Here we collect 7 crystals of space group Imm2 and list their estimated Vickers hardness, minimum optical phonon frequency and transverse speed of sound. All values were calculated with MACE-MPA-0, using MACE 0.3.16.

```
crystal     estimated Vickers hardness (GPa)  min. optical phonon at Γ (cm⁻¹)  transverse speed of sound (km/s)
Ge5Sn3C2                                 3.1                            32.82                             1.894
Al3B2Sb4As                               3.5                            45.97                             2.221
Al2In3As5                                3.8                            44.68                             2.308
AlGa4As5                                 5.1                            58.25                             2.654
AlGaBP3                                  6.4                           100.70                             3.660
Al4GaP5                                  6.6                            88.55                             4.047
Ge3Sn3N8                                14.6                           105.26                             3.748
```

On the whole, minimum optical phonon frequency and estimated Vickers hardness move in the same direction here. Crystals with a higher minimum optical phonon frequency mostly show a higher estimated Vickers hardness. The tendency does not hold everywhere. Take Al3B2Sb4As and Al2In3As5: Al3B2Sb4As has the higher minimum optical phonon frequency, 45.97 cm⁻¹ against 44.68 cm⁻¹, but its estimated Vickers hardness of 3.5 GPa is lower than the 3.8 GPa of Al2In3As5.